Band gaps across crystals that contain caesium

What follows are the calculated band gaps of 8 crystals that contain caesium. The method was PBE, and the program was CP2K. The geometries used here were relaxed in advance with r2SCAN. The mean atomic mass comes from the formula alone, not from the calculations.

```
crystal,structure,mean atomic mass (u),band gap (eV)
CsHg4As3,P4/mmm,145.0,0.00
CsPb4As3,P4/mmm,148.3,0.00
Cs2PbF6,Fm-3m,65.2,4.17
CsCu2Cl3,Cmcm,61.1,1.77
Cs2Se,Pnma,114.9,1.96
CsN3,I4/mcm,43.7,0.00
CsCu4As3,P4/mmm,76.5,0.00
Cs2Se,Fdd2,114.9,1.86
```

Among the crystals, 3 contain arsenic. Their mean band gap is 0.00 eV, compared with 1.95 eV for the others. Knowing the band gap of a crystal here says little about its mean atomic mass.